Crystals that contain molybdenum compared by formation energy and density of states near the Fermi level

For 10 crystals that contain molybdenum, the table gives the formation energy and density of states near the Fermi level as calculated with LDA in SIESTA.

```
crystal       structure  formation energy (eV/atom)  DOS within 0.2 eV of the Fermi level (states/eV per atom)
VMoSeS3            P3m1                      −1.071                                                        0.4
WMoS4              P2/m                      −0.860                                                        0.3
MoB                Cmcm                      −0.592                                                        0.4
Ta2MoSi6         I4/mmm                      −0.519                                                        0.2
TaAlMoC          P6_3mc                      −0.411                                                        0.4
Co3Mo3SiGe2         P-6                      −0.270                                                        1.3
CuMo3        Cu3Au type                       0.195                                                        0.6
InMo3            P4/mmm                       0.258                                                        0.7
CuMo            WC type                       0.359                                                        0.7
WMo                R-3m                       0.409                                                        0.8
```

In most cases, the crystal with the higher formation energy also has the higher density of states near the Fermi level. The tendency does not hold for Ta2MoSi6 and VMoSeS3. With a formation energy of −0.519 eV/atom, Ta2MoSi6 exceeds VMoSeS3 (−1.071 eV/atom) in this respect, but its density of states near the Fermi level of 0.2 states/eV per atom is lower than that of VMoSeS3, which is 0.4 states/eV per atom.

The comparison of CuMo with Co3Mo3SiGe2 yields another exception. Here CuMo shows the higher formation energy, 0.359 eV/atom against −0.270 eV/atom, and nonetheless its density of states near the Fermi level is lower, 0.7 states/eV per atom against 1.3 states/eV per atom. The highest density of states near the Fermi level belongs to Co3Mo3SiGe2, with 1.3 states/eV per atom. At the other end, the density of states near the Fermi level of Ta2MoSi6 is lowest, with 0.2 states/eV per atom.